The table below lists the mean nearest-neighbour distance, surface energy and work function of 8 films with (100) faces that contain nickel, as calculated with r2SCAN in the unnamed plane-wave code.

| crystal | crystal structure | film | mean nearest-neighbour distance (Å) | surface energy (J/m²) | work function (eV) |
|---|---|---|---|---|---|
| Ni3Te2(100) | P2_1/m | 12.2 Å | 2.500 | 0.29 | 4.43 |
| NiAg2Sn(100) | Pmn2_1 | 9.1 Å | 2.696 | 0.84 | 4.53 |
| La2InNi2(100) | P4/mbm | 3.8 Å | 2.515 | 0.99 | 2.34 |
| NiPdSiGe(100) | Pmn2_1 | 5.0 Å | 2.318 | 1.33 | 4.53 |
| CoNiSi4(100) | C2/m | 12.3 Å | 2.279 | 1.51 | 5.01 |
| CoNi2Si6(100) | I4/mmm | 5.7 Å | 2.293 | 1.73 | 5.07 |
| NiRuSi2(100) | Pmn2_1 | 6.0 Å | 2.283 | 2.15 | 4.74 |
| YNi2B2C(100) | I4/mmm | 7.0 Å | 1.825 | 2.38 | 4.06 |

The surface energy ranges from 0.29 J/m² for Ni3Te2(100) to 2.38 J/m² for YNi2B2C(100). The surface energy and the mean nearest-neighbour distance tend to move in opposite directions: where the surface energy is higher, the mean nearest-neighbour distance is usually smaller. Compare NiAg2Sn(100) with Ni3Te2(100). The surface energy is higher for NiAg2Sn(100) (0.84 J/m², against 0.29 J/m²), while the mean nearest-neighbour distance of NiAg2Sn(100) is larger (2.696 Å, against 2.500 Å).